Computed values of minimum optical phonon frequency and band gap for crystals of space group P-3m1 that contain sulfur

The table below lists the minimum optical phonon frequency and band gap of 7 crystals of space group P-3m1 that contain sulfur, as calculated with PBEsol in GPAW.

```json
[
  {"crystal": "Hg3SeS2", "min. optical phonon at Γ (cm⁻¹)": -99.94, "band gap (eV)": 0.000},
  {"crystal": "Sn2PbSe2S", "min. optical phonon at Γ (cm⁻¹)": 39.78, "band gap (eV)": 0.000},
  {"crystal": "MgPb2SeS2", "min. optical phonon at Γ (cm⁻¹)": 50.55, "band gap (eV)": 0.180},
  {"crystal": "LiSbS2", "min. optical phonon at Γ (cm⁻¹)": 73.02, "band gap (eV)": 0.921},
  {"crystal": "MnZnS2", "min. optical phonon at Γ (cm⁻¹)": 82.53, "band gap (eV)": 0.000},
  {"crystal": "K2BaS2", "min. optical phonon at Γ (cm⁻¹)": 82.97, "band gap (eV)": 2.689},
  {"crystal": "BaNa2S2", "min. optical phonon at Γ (cm⁻¹)": 104.34, "band gap (eV)": 2.909}
]
```

As a rule, those crystals whose band gap is larger also have a minimum optical phonon frequency that is higher. Not every pair follows the trend. MgPb2SeS2, whose band gap is larger than that of MnZnS2 (0.180 eV versus 0.000 eV), has a minimum optical phonon frequency of 50.55 cm⁻¹, which is lower than the 82.53 cm⁻¹ found for MnZnS2. A phonon frequency shown as negative in the table is in fact imaginary, and the occurrence of such a frequency means that this form of the structure is not stable.